## Crystals that contain scandium: density, volume per atom and band gap

This table covers 11 crystals that contain scandium. Its columns give the density, volume per atom and band gap. The numbers come from r2SCAN calculations run in GPAW 26.7.0. The average atomic mass is given for reference. It follows from the formula of each crystal.

```
crystal	structure	mean atomic mass (u)	density (g/cm³)	volume per atom (Å³)	band gap (eV)
YScO3	P3m1	36.4	4.9	12.287	4.129
LiScS2	P3m1	29.0	2.5	19.645	2.268
Li2ScAsS4	C2/m	32.7	3.0	17.991	1.843
YScIn2N4	I-4m2	52.4	6.8	12.867	1.577
KMgScH6	P-6m2	12.7	2.1	10.172	1.481
ScZn2Se3F	P-6m2	61.7	5.8	17.548	1.333
Lu2ScInN4	I-4m2	70.7	9.2	12.731	1.056
Sc3C2Cl	P-3m1	32.4	3.6	14.998	0.812
ScIr	CsCl type	118.6	11.8	16.633	0.000
ScRu	CsCl type	73.0	7.4	16.346	0.000
ScGaCu2	Heusler	60.4	6.9	14.504	0.000
```

There is a tendency in the table. Crystals with a larger band gap generally show a lower density. It holds for most crystals, but not necessarily for all. Be careful with this trend. For YScO3, the band gap is 4.129 eV and the density is 4.9 g/cm³. For KMgScH6, the band gap is 1.481 eV and the density is 2.1 g/cm³. Here the larger band gap comes with a density that is higher. The same kind of exception appears with YScIn2N4 and Sc3C2Cl. With 1.577 eV, YScIn2N4 has the larger band gap of the two, since Sc3C2Cl has 0.812 eV. Its density, however, is higher. It is 6.8 g/cm³ for YScIn2N4 and 3.6 g/cm³ for Sc3C2Cl.